Using the unnamed code and r2SCAN, we obtained the volume per atom and minimum optical phonon frequency of 11 crystals that contain copper, listed in the table that follows.

| crystal | structure | volume per atom (Å³) | min. optical phonon at Γ (cm⁻¹) |
|---|---|---|---|
| ZnCuAgSnS4 | I-4 | 21.3 | 53.52 |
| CuInS2 | P3m1 | 21.3 | 43.39 |
| AlCuS2 | P6_3/mmc | 18.5 | 26.04 |
| Cu2GeS3 | Imm2 | 18.3 | 68.53 |
| CuBSe2 | I-42d | 16.9 | 78.00 |
| GaCuAg | P3m1 | 15.0 | 66.90 |
| LiCuS | P4_2/mmc | 14.3 | 48.79 |
| AlCuPt2 | P3m1 | 14.2 | 50.68 |
| NbAlCu2 | P4/mmm | 13.8 | 151.94 |
| NiCu2Hg | P4/mmm | 13.3 | 100.53 |
| Li2CuO2 | Immm | 9.7 | 242.15 |

Crystals with a larger volume per atom mostly show a lower minimum optical phonon frequency, although not every pair need follow this. One departure concerns Cu2GeS3 and LiCuS. With 18.3 Å³, Cu2GeS3 has a larger volume per atom than LiCuS with 14.3 Å³, but its minimum optical phonon frequency is higher: 68.53 cm⁻¹ compared with 48.79 cm⁻¹.